Films that contain silver and their calculated band gap, electron affinity and ionisation energy

We list below the band gap, electron affinity and ionisation energy of 12 films that contain silver. None of these numbers is measured: all come from PBEsol calculations run in VASP.

| crystal | crystal structure | film | band gap (eV) | electron affinity (eV) | ionisation energy (eV) |
|---|---|---|---|---|---|
| NaAgBrCl(11-20) | R3m | 6.1 Å | 2.49 | 2.8 | 5.29 |
| AgAsO2(001) | C2 | 6.3 Å | 2.23 | 2.9 | 5.16 |
| Na2AgCl3(001) | – | 8 Å, Na at the surface | 1.92 | 2.7 | 4.62 |
| TaAgO3(11-20) | R-3c | 8.2 Å | 1.83 | 4.1 | 5.89 |
| Cs2AgAuCl4(001) | – | 11 Å, Au at the surface | 1.53 | 3.7 | 5.23 |
| LiAgTe(110) | half-Heusler | 9.2 Å | 1.16 | 3.2 | 4.36 |
| InAgS2(11-20) | P3m1 | 8.2 Å | 0.90 | 4.8 | 5.66 |
| Ag3AsS4(100) | Pmn2_1 | 15.5 Å | 0.84 | 4.8 | 5.64 |
| Ag2Se(010) | Cmcm | 15.5 Å | 0.62 | 4.5 | 5.14 |
| KAg2SbTe4(100) | I-42m | 14.6 Å | 0.47 | 3.6 | 4.12 |
| TaAgS3(001) | Pnma | 18.4 Å | 0.39 | 5.3 | 5.69 |
| AgIO4(001) | I4_1/a | 5.8 Å | 0.20 | 6.8 | 7.00 |

The ionisation energy ranges from 4.12 eV for KAg2SbTe4(100) up to 7.00 eV for AgIO4(001). On the whole, the ionisation energy is higher where the electron affinity is larger, although this is a tendency and not a strict rule. Ag2Se(010) and NaAgBrCl(11-20) go against this. Although Ag2Se(010) has the larger electron affinity of the two (4.5 eV and 2.8 eV), its ionisation energy of 5.14 eV is lower than the 5.29 eV of NaAgBrCl(11-20).